Below are elastic constant C11 and Young's modulus of 14 crystals of space group F-43m. All values were calculated with PBEsol using Quantum ESPRESSO. Whether every crystal here can actually be made is not settled by these calculations, and some are known only on paper.

```
crystal    C11 (GPa)  Young's modulus (GPa)
TiSi4GeN8        426                    424
Mg4SiSnO8        243                    207
SiCO4            242                    188
ZnGa4CdO8        232                    172
Mg4SiPbO8        214                    174
ZnIn4CdO8        194                    135
TiAl2Ru          193                    150
LiTiAlPd         184                    193
ZrAl2Ru          172                    113
MgZrInIr         169                    140
ZrSiO4           125                     57
Li2AlRu          116                    107
Li2CuGe           99                    115
WTeS              77                     35
```

- Crystals with a higher Young's modulus mostly have a higher elastic constant C11 as well.
- LiTiAlPd and ZnGa4CdO8 go against this: LiTiAlPd has the higher Young's modulus (193 GPa against 172 GPa), yet its elastic constant C11 is lower, 184 GPa against 232 GPa.
- Another case is Li2CuGe against ZrSiO4. The Young's modulus is 115 GPa for Li2CuGe and 57 GPa for ZrSiO4, so Li2CuGe has the higher Young's modulus. Its elastic constant C11, however, is lower, at 99 GPa compared with 125 GPa for ZrSiO4.